## Calculated surface energy, mean nearest-neighbour distance and work function of films with (110) faces

In the table that follows, 12 films with (110) faces are listed together with their surface energy, mean nearest-neighbour distance and work function, as calculated with PBEsol in SIESTA.

```
crystal        crystal structure    film  surface energy (J/m²)  mean nearest-neighbour distance (Å)  work function (eV)
LiIn(110)              CsCl type  18.9 Å                   0.58                                 2.94                 3.3
Al2NiRh(110)              P4/mmm   8.4 Å                   1.99                                 2.47                 4.7
ScBi(110)              rock salt  14.7 Å                   1.08                                 2.94                 3.9
TaAlNiRu(110)               P4mm   8.4 Å                   2.24                                 2.52                 4.3
Cu(110)                      fcc   5.1 Å                   2.41                                 2.46                 4.3
TiNbCu2(110)                P4mm   6.6 Å                   2.43                                 2.53                 4.1
AgSe(110)            zinc blende   6.2 Å                   0.41                                 2.56                 5.9
LiTiO2(110)               P4/mmm   8.4 Å                   1.00                                 1.98                 2.5
AgAu2Sn(110)                Cmcm  10.2 Å                   1.07                                 2.86                 4.6
V(110)                       bcc   6.4 Å                   2.83                                 2.51                 4.5
CdO(110)               rock salt   5.0 Å                   1.67                                 2.30                 4.7
TiZn(110)              CsCl type  11.0 Å                   2.40                                 2.67                 3.8
```

Of all entries, the work function of AgSe(110) is the largest, with 5.9 eV. The work function of LiTiO2(110) is the smallest, with 2.5 eV. No clear relation between the work function and the mean nearest-neighbour distance can be discerned in this table.